### Computed density, band gap and mean nearest-neighbour distance for crystals of space group P1 that contain oxygen

Using PBE+D3 in SIESTA 5.4.2, we computed the density, band gap and mean nearest-neighbour distance of 8 crystals of space group P1 that contain oxygen. The table summarizes what came out.

| crystal | density (g/cm³) | band gap (eV) | mean nearest-neighbour distance (Å) |
|---|---|---|---|
| AlInP6O18 | 3.182 | 4.557 | 1.57 |
| Si2SnS3O3 | 3.097 | 1.695 | 1.85 |
| Si2SnS2O4 | 3.190 | 1.626 | 1.79 |
| Si2SnS5O | 2.909 | 1.463 | 2.03 |
| MgZn2SnO4 | 5.166 | 1.228 | 2.02 |
| Mg2Zn4CdSnO8 | 5.164 | 1.099 | 2.02 |
| Si3GeAs4O2 | 3.972 | 0.688 | 1.99 |
| SiGe3As4O2 | 4.521 | 0.451 | 2.06 |

Sorting by band gap and by mean nearest-neighbour distance gives broadly opposite orders, since crystals with a larger band gap tend to have a smaller mean nearest-neighbour distance. When Si2SnS5O and Si3GeAs4O2 are compared, the tendency is reversed: Si2SnS5O has the larger band gap, 1.463 eV against 0.688 eV, yet its mean nearest-neighbour distance is larger, 2.03 Å against 1.99 Å. The largest band gap in the table belongs to AlInP6O18, and the smallest band gap belongs to SiGe3As4O2.